## Results for crystals of space group I-42d: band gap, density, lattice parameter a and elastic constant C33

The table lists the band gap, density, lattice parameter a and elastic constant C33 of 13 crystals of space group I-42d, calculated with r2SCAN in GPAW.

```
crystal,band gap (eV),density (g/cm³),a (Å),C33 (GPa)
CdSnAs2,0.00,5.59,6.14,75.91
Ga2GeSe,0.85,5.07,5.73,97.42
GaInAs2,0.46,5.45,5.90,97.57
AlAuTe2,0.76,6.63,6.26,72.11
NaGaSe2,2.39,3.93,6.65,27.57
CdSnP2,0.79,4.78,5.93,91.17
NaGaS2,3.24,2.84,6.35,33.27
InAgS2,0.80,4.84,5.90,69.13
ZnSiP2,1.56,3.41,5.37,149.25
ZnGeP2,1.43,4.17,5.44,137.01
ZnCdSe2,1.36,5.47,5.91,73.22
GaAuTe2,0.00,7.23,6.26,69.95
CdSnSb2,0.00,5.66,6.56,59.93
```

On the whole, the elastic constant C33 fell as the lattice parameter a rose, though not in every case. CdSnAs2 and InAgS2 went against this. CdSnAs2 had the larger lattice parameter a, 6.14 Å against 5.90 Å, but its elastic constant C33, 75.91 GPa, was higher than the 69.13 GPa of InAgS2.

For CdSnP2 91.17 GPa, CdSnAs2 75.91 GPa, CdSnSb2 59.93 GPa, the elastic constant C33 went down with each step down the group. Across the table, the 3 crystals that contain phosphorus had a mean elastic constant C33 of 125.81 GPa, and the others one of 67.61 GPa. ZnSiP2 had the highest elastic constant C33, 149.25 GPa, and NaGaSe2 the lowest, 27.57 GPa.